# Calculated mean nearest-neighbour distance and net spin moment per atom of sheets that contain copper

For 6 sheets that contain copper, the table shows the mean nearest-neighbour distance and net spin moment per atom. These were obtained from rev-vdW-DF2 calculations in VASP 6.6.1.

```
crystal           form  mean nearest-neighbour distance (Å)  net moment per atom (μB)
CuSn3O4   single layer                                2.058                      0.06
CuCl2         3 layers                                2.286                      0.31
Cu2ReBr6  single layer                                2.390                      0.33
FeCuCl4       2 layers                                2.393                      0.83
CrCuTe2   single layer                                2.635                      0.75
FeCuI4        2 layers                                2.731                      0.76
```

In most cases, a larger net spin moment per atom goes with a larger mean nearest-neighbour distance. The tendency fails for FeCuCl4 and CrCuTe2. Of the two, FeCuCl4 has the larger net spin moment per atom, with 0.83 μB against 0.75 μB. But the mean nearest-neighbour distance of FeCuCl4 is smaller: 2.393 Å against 2.635 Å. The mean nearest-neighbour distance is largest for FeCuI4, with 2.731 Å. It is smallest for CuSn3O4, with 2.058 Å.